What follows is a table of 6 point defects in crystals that contain selenium with their distance to the site's neighbours and change in volume per atom. None of the values is measured. All were calculated at the BEEF-vdW level using VASP.

```json
[
  {"crystal": "CdSe", "crystal structure": "rock salt", "defect": "I-doped, cell of 32 atoms", "mean distance to neighbours (Å)": 3.088, "change in volume (%)": 2.2},
  {"crystal": "Pd3Se4", "crystal structure": "I4_1/amd", "defect": "Te-doped, cell of 28 atoms", "mean distance to neighbours (Å)": 2.671, "change in volume (%)": 1.2},
  {"crystal": "BeSe", "crystal structure": "zinc blende", "defect": "I-doped, cell of 54 atoms", "mean distance to neighbours (Å)": 2.537, "change in volume (%)": 1.1},
  {"crystal": "MgSe", "crystal structure": "zinc blende", "defect": "Cl-doped, cell of 54 atoms", "mean distance to neighbours (Å)": 2.703, "change in volume (%)": 0.8},
  {"crystal": "WSe2", "crystal structure": "P6_3/mmc", "defect": "Rh-doped, cell of 24 atoms", "mean distance to neighbours (Å)": 2.596, "change in volume (%)": 0.5},
  {"crystal": "CdAg2SnSeS3", "crystal structure": "Cm", "defect": "Zn-doped, cell of 32 atoms", "mean distance to neighbours (Å)": 2.439, "change in volume (%)": -0.5}
]
```

No crystal in the table exceeds I-doped CdSe in distance to the site's neighbours, which reaches 3.088 Å there, and none falls below Zn-doped CdAg2SnSeS3, at 2.439 Å. There is a tendency here: where the change in volume per atom is larger, the distance to the site's neighbours is mostly larger as well. One exception is Te-doped Pd3Se4 compared with Cl-doped MgSe. Although the change in volume per atom of Te-doped Pd3Se4 is larger, at 1.2 % against 0.8 %, its distance to the site's neighbours of 2.671 Å is smaller than the 2.703 Å of Cl-doped MgSe.